## Computed electron affinity and band gap for films that contain tellurium

Below: electron affinity and band gap for 12 films that contain tellurium, as calculated with r2SCAN in VASP 6.6.1. The crystal structures had been relaxed with PBE before these calculations.

| crystal | crystal structure | film | electron affinity (eV) | band gap (eV) |
|---|---|---|---|---|
| Sr3Cd3Ge3Te8Se4(100) | – | 13 Å, Se at the surface | 4.7 | 0.97 |
| AgSbTe2(11-20) | R-3m | 8.7 Å | 4.0 | 0.41 |
| SnPbTeS(010) | Cm | 8.8 Å | 3.5 | 1.18 |
| HfGeTe4(110) | Cmc2_1 | 11.5 Å | 4.3 | 0.62 |
| BaTe(110) | rock salt | 22.6 Å | 2.5 | 1.61 |
| GaInTe2(11-20) | R-3m | 8.6 Å | 4.9 | 0.33 |
| Pb5TeS4(11-20) | R-3m | 8.6 Å | 3.3 | 1.55 |
| AgInTe2(100) | P-42_1m | 3.7 Å | 4.5 | 0.76 |
| Y2Te2O(11-20) | P-6m2 | 6.0 Å | 3.4 | 1.02 |
| Na2Te(010) | Pnma | 9.6 Å | 2.2 | 2.20 |
| ZnTe(110) | zinc blende | 19.7 Å | 3.5 | 1.92 |
| MgCd2Te3(11-20) | P3m1 | 9.3 Å | 3.6 | 2.15 |

A larger band gap tended to go with a smaller electron affinity in this table. One case ran the other way: Sr3Cd3Ge3Te8Se4(100), with the larger band gap (0.97 eV against 0.41 eV for AgSbTe2(11-20)), had an electron affinity of 4.7 eV, larger than the 4.0 eV of AgSbTe2(11-20). The comparison of MgCd2Te3(11-20) with Pb5TeS4(11-20) likewise gave an exception. With 2.15 eV, MgCd2Te3(11-20) had the larger band gap (1.55 eV for Pb5TeS4(11-20)), but its electron affinity (3.6 eV) was larger than that of Pb5TeS4(11-20) (3.3 eV). At the top of the range for band gap stood Na2Te(010) with 2.20 eV, and at the bottom stood GaInTe2(11-20) with 0.33 eV.